Films that contain bismuth: band gap, ionisation energy and electron affinity

The table listed the band gap, ionisation energy and electron affinity of 6 films that contain bismuth, calculated with RPBE in VASP 6.6.1. The crystal structures had been relaxed beforehand with PBE.

| crystal | crystal structure | film | band gap (eV) | ionisation energy (eV) | electron affinity (eV) |
|---|---|---|---|---|---|
| BiAsO4(001) | I4_1/a | 11.9 Å | 2.454 | 7.187 | 4.73 |
| Na2Bi2TeS3(010) | Cm | 10.4 Å | 1.013 | 4.630 | 3.62 |
| Ge2BiSbTe5(010) | Cm | 12.3 Å | 0.706 | 4.578 | 3.87 |
| InBi(110) | zinc blende | 9.7 Å | 0.194 | 4.043 | 3.85 |
| CuBiSeO(100) | P4/nmm | 4.0 Å | 0.465 | 3.780 | 3.31 |
| Li3Bi(0001) | P6_3/mmc | 17.0 Å | 0.654 | 2.928 | 2.27 |

BiAsO4(001) showed the largest electron affinity in the table (4.73 eV), while the smallest electron affinity, 2.27 eV, was found for Li3Bi(0001). The table showed a tendency for crystals of higher ionisation energy to have a larger electron affinity. An exception was Na2Bi2TeS3(010): its ionisation energy of 4.630 eV was higher than the 4.578 eV of Ge2BiSbTe5(010), yet its electron affinity, 3.62 eV, was smaller than that of Ge2BiSbTe5(010), 3.87 eV.